### Table of lattice parameter a and lattice parameter b for crystals of space group Pbca

For 6 crystals of space group Pbca we computed the lattice parameter a and lattice parameter b with r2SCAN in VASP, and the results are collected in the table.

```
crystal   a (Å)  b (Å)
ZrO2     5.5567   9.99
WO2      4.7184   9.92
SnO2     5.4913   9.65
TiO2     5.1509   9.19
GeO2     4.9934   8.80
CdSb     6.5437   8.33
```

The largest lattice parameter a belongs to CdSb (6.5437 Å), the smallest lattice parameter a to WO2 (4.7184 Å). Taken side by side, the lattice parameter a and the lattice parameter b of these crystals scatter without a clear pattern.